# Exercise: volumes per atom for a set of crystals of space group Pm-3m

Consider the following 8 crystals of space group Pm-3m. Their volumes per atom were calculated using GPAW at the WC level, and the results are given in the table. The mean atomic mass is not a result of the calculations. It follows directly from the chemical formula.

| crystal | mean atomic mass (u) | volume per atom (Å³) |
|---|---|---|
| ZnCo3C | 51 | 10.1 |
| Ca3PbO | 69 | 22.2 |
| Bi | 209 | 33.4 |
| Sn | 119 | 27.8 |
| Sr3PbO | 97 | 26.9 |
| Li3BrO | 23 | 12.6 |
| Pb4SeS3 | 125 | 26.4 |
| Ba3PbO | 127 | 32.1 |

The volume per atom is largest for Bi (33.4 Å³) and smallest for ZnCo3C (10.1 Å³). Crystals with a larger volume per atom tend, on the whole, to have a higher mean atomic mass as well. Compare Sn with Pb4SeS3. The volume per atom of Sn is larger (27.8 Å³ against 26.4 Å³), while its mean atomic mass is lower (119 u against 125 u). The series Ca3PbO 22.2 Å³, Sr3PbO 26.9 Å³, Ba3PbO 32.1 Å³ shows the volume per atom growing steadily as one element is replaced by the next one down its group.